FLEUR MaX-R8.1 was used to calculate densities of states near the Fermi level at the PBEsol level for 12 crystals of space group P6_3/mmc, and the table reports the values obtained. Structures used in these calculations had been relaxed with PBE. Mean atomic mass is listed for reference. It is determined by the formula and not by the calculations.

```
crystal  mean atomic mass (u)  DOS within 0.2 eV of the Fermi level (states/eV per atom)
Sn                        119                                                      0.062
InCu2                      81                                                      0.199
LaTiGe3                    81                                                      0.265
VMoN2                      44                                                      0.311
MoC                        54                                                      0.345
Hf2SnC                    122                                                      0.375
Zr2SnC                     78                                                      0.403
Hf2S                      130                                                      0.413
TiAs                       61                                                      0.463
Ti2SnC                     57                                                      0.482
Pt2Ge                     154                                                      0.528
InNiAg                     94                                                      0.537
```

Sorting the entries by density of states near the Fermi level does not produce any recognizable order in mean atomic mass. The largest value of density of states near the Fermi level is found for InNiAg, the smallest for Sn. The two values are 0.537 states/eV per atom and 0.062 states/eV per atom. Going down the group in the series Ti2SnC 0.482 states/eV per atom, Zr2SnC 0.403 states/eV per atom, Hf2SnC 0.375 states/eV per atom, the density of states near the Fermi level decreases monotonically.